# Crystals of three elements, calculated band gap and effective hole mass

This page collects calculated band gap and effective hole mass for 15 crystals of three elements. The calculations were carried out in FLEUR MaX-R8.1 at the LDA (VWN) level. The crystal structures had been relaxed with PBE+D3(BJ) before these calculations. The mean atomic mass is not a calculated result but follows from the formula.

```
crystal   structure  mean atomic mass (u)  band gap (eV)  hole mass (mₑ)
Ga4Te3S        P3m1                 86.72          0.348             0.3
SnPbO2         P4mm                 89.48          0.605             2.2
ZrPtS4         P2/m                 69.09          0.479             0.5
WMoS4         P-6m2                 68.01          0.737             0.7
WMoO4         P-6m2                 57.30          0.442             0.5
ZnSnO2         I4mm                 54.02          1.098             0.5
LuYCl6           C2                 59.57          4.394             1.4
MoTeSe          R3m                100.84          0.540             1.1
ZrBrN          Pmmn                 61.71          1.720             0.7
InSbSe3         R3m                 94.70          0.311             0.3
HfPtS4         P2/m                 83.64          0.552             0.6
ZrNCl          R-3m                 46.89          1.699             0.9
ZrHfS4        P-3m1                 66.33          0.566             0.6
Bi2TeSe2       R-3m                140.70          0.425             0.1
MoTeSe        P-6m2                100.84          0.572             0.8
```

In general, the effective hole mass is larger where the band gap is larger. An exception is found for ZnSnO2 and MoTeSe (R3m): the band gap of ZnSnO2 is larger (1.098 eV against 0.540 eV), yet its effective hole mass is smaller (0.5 mₑ against 1.1 mₑ). Among the listed crystals, the effective hole mass is largest for SnPbO2, at 2.2 mₑ, and smallest for Bi2TeSe2, at 0.1 mₑ.